Young's modulus and density in crystals of space group I4/mmm that contain platinum, computed values

This table holds the Young's modulus and density of 9 crystals of space group I4/mmm that contain platinum. The numbers come from SevenNet-l3i5 calculations run in SevenNet. The mean atomic mass is not a calculated result. It follows from the formula.

```
crystal     Young's modulus (GPa)  mean atomic mass (u)  density (g/cm³)
Al4CoNi2Pt                     99                  59.9              7.8
Co2Pt3Si10                     65                  65.6              7.4
Al10CuPt4                      47                  74.2              7.1
NbPt8                         149                 183.7             19.1
PtRhRu2                       245                 125.0             14.4
Pt2BC2                         97                  85.0             12.9
MnCo5Pt2                      240                  92.5             12.4
Mn5CoPt2                      194                  90.5             12.1
Cu2Pt2Te3S                     81                 116.5              9.7
```

Of all crystals in the table, PtRhRu2 has the highest Young's modulus (245 GPa). Al10CuPt4 has the lowest Young's modulus (47 GPa). As a rule, a higher density comes with a higher Young's modulus. There may be exceptions. The trend is not strict. For NbPt8 the density is 19.1 g/cm³, for MnCo5Pt2 it is 12.4 g/cm³. So NbPt8 has the higher density. But the Young's modulus of NbPt8 (149 GPa) is lower than that of MnCo5Pt2 (240 GPa).